## Point defects in crystals that contain magnesium: distance to the site's neighbours, substitution energy and maximum atomic spin moment

The table below lists the distance to the site's neighbours, substitution energy and maximum atomic spin moment of 12 point defects in crystals that contain magnesium. All values were calculated with PBEsol in the unnamed code.

```
crystal,crystal structure,defect,mean distance to neighbours (Å),substitution energy (eV),max. spin moment of an atom (μB)
MgVO2,C2/m,"Y-doped, cell of 32 atoms",2.2498,0.494,2.075
MgZn4O5,I4/mmm,"Cu-doped, cell of 50 atoms",2.1335,2.210,0.575
Mg2ZnO3,P-3m1,"Cu-doped, cell of 36 atoms",2.0511,2.232,0.590
Mg2Cd3Se5,I-4m2,"Bi-doped, cell of 50 atoms",2.8201,2.724,0.249
Mg2CdSe3,Cc,"P-doped, cell of 36 atoms",2.5200,2.815,0.327
MgSe,wurtzite,"Bi-doped, cell of 48 atoms",2.9265,3.547,0.326
MgScGaSnN4,Pm,"Si-doped, +3.6% biaxial strain in the (100) plane, cell of 32 atoms",2.4500,4.067,0.214
MgCN2,R-3m,"In-doped, cell of 64 atoms",2.3719,4.129,0.234
MgTe,wurtzite,"Mo-doped, cell of 48 atoms",2.7506,4.799,2.760
MgMoO4,C2/m,"P-doped, cell of 48 atoms",2.2288,7.338,0.361
MgTi2O5,Cmcm,"P-doped, cell of 48 atoms",2.4303,7.719,0.408
MgAl2O4,Cmcm,"P-doped, cell of 70 atoms",2.2520,9.439,0.379
```

The substitution energy was highest for P-doped MgAl2O4, at 9.439 eV, and lowest for Y-doped MgVO2, at 0.494 eV. Ordering the crystals by distance to the site's neighbours did not bring their substitution energy into any evident pattern. For Si-doped MgScGaSnN4 and P-doped MgTi2O5, the distance to the site's neighbours nearly coincided (2.4500 Å against 2.4303 Å), but the substitution energy did not (4.067 eV against 7.719 eV).

The defects carried no charge, and their energies were referenced to the pure elements as the source and sink of atoms.